**A computational survey of density of states near the Fermi level, formation energy and volume per atom in crystals that contain silicon**

The density of states near the Fermi level, formation energy and volume per atom of 11 crystals that contain silicon were determined by PBEsol calculations in VASP 6.6.1 and are presented below.

```
crystal,DOS within 0.2 eV of the Fermi level (states/eV per atom),formation energy (eV/atom),volume per atom (Å³)
WSiGe (Cmcm),0.158,-0.21,14.152
Cd3SiO (Imma),0.200,-0.11,18.416
ZrMoSi4 (F222),0.332,-0.56,14.697
Ni2AuPtSi4 (Pm),0.384,-0.41,13.844
TiMo2Si6 (C222),0.389,-0.61,13.411
VSiGe (I4mm),0.416,-0.35,13.387
BaCaCd2Si2 (Pmm2),0.420,-0.30,26.568
CaNi4Si2Pb (P-6m2),0.663,-0.39,15.512
Fe2SiP (Pmc2_1),0.710,-0.63,11.002
Co2Ni3RuSi3 (Amm2),0.724,-0.51,11.173
TiSi2 (fluorite),1.080,0.09,16.880
```

In general, the formation energy is higher where the volume per atom is larger, although the relation is not strict. One departure from the trend concerns ZrMoSi4 and VSiGe: the volume per atom of ZrMoSi4 is larger (14.697 Å³ versus 13.387 Å³), yet its formation energy (-0.56 eV/atom) is lower than that of VSiGe (-0.35 eV/atom). Among the crystals considered, BaCaCd2Si2 has the largest volume per atom (26.568 Å³), while Fe2SiP has the smallest (11.002 Å³).